For 7 crystals of space group R32 that contain oxygen, we calculated the volume per atom, band gap and lattice parameter c with TPSS, using VASP. The results are collected in the table below.

```
crystal    volume per atom (Å³)  band gap (eV)   c (Å)
SrHf3O6                    13.0          0.147  12.838
SrTi3O6                    11.4          0.000  13.477
Sc2ZrPbO6                  12.9          2.394  13.849
ZrIn2PbO6                  13.7          1.896  13.989
ScInO3                     12.5          2.877  14.554
ScGaO3                     10.9          3.888  14.001
ZrAl2PbO6                  10.5          2.130  12.905
```

The values of the lattice parameter c span a range between SrHf3O6, at 12.838 Å, and ScInO3, at 14.554 Å. As a rule, though not without exceptions, the crystals with the larger band gaps also show the larger lattice parameters c. Compared with SrTi3O6, SrHf3O6 has a larger band gap (0.147 eV versus 0.000 eV) but a lattice parameter c that is smaller (12.838 Å versus 13.477 Å), contrary to the general tendency. The 3 crystals that contain scandium have a mean lattice parameter c of 14.135 Å, the others one of 13.302 Å.